Results for films with (11-20) faces: electron affinity and minimum direct gap

In the table, calculated values of the electron affinity and minimum direct gap are given for 8 films with (11-20) faces. The calculations were performed with GPAW at the HSE06@PBE level. The calculations were based on structures relaxed in advance with PBEsol.

| crystal | crystal structure | film | electron affinity (eV) | minimum direct gap (eV) |
|---|---|---|---|---|
| SiC(11-20) | wurtzite | 7.7 Å, H-capped | 1.74 | 4.0 |
| Cs2SnF6(11-20) | P-3m1 | 12.6 Å | 2.25 | 7.6 |
| LiNbO3(11-20) | R-3 | 10.4 Å | 2.59 | 5.7 |
| Zn2PI(11-20) | R3m | 4.0 Å | 2.94 | 3.7 |
| Si2Ge(11-20) | P3m1 | 7.8 Å, H-capped | 3.17 | 1.9 |
| Zn2SeS(11-20) | R3m | 7.8 Å | 3.31 | 3.3 |
| AlGa2AsP2(11-20) | P3m1 | 7.8 Å | 3.94 | 2.2 |
| CaSb2O6(11-20) | P-31m | 7.9 Å | 5.09 | 3.4 |

A larger minimum direct gap is, in most cases, accompanied by a smaller electron affinity. CaSb2O6(11-20) goes against this: its minimum direct gap is larger than that of Si2Ge(11-20) (3.4 eV against 1.9 eV), yet its electron affinity is larger (5.09 eV against 3.17 eV). The electron affinity ranges from 1.74 eV for SiC(11-20) to 5.09 eV for CaSb2O6(11-20).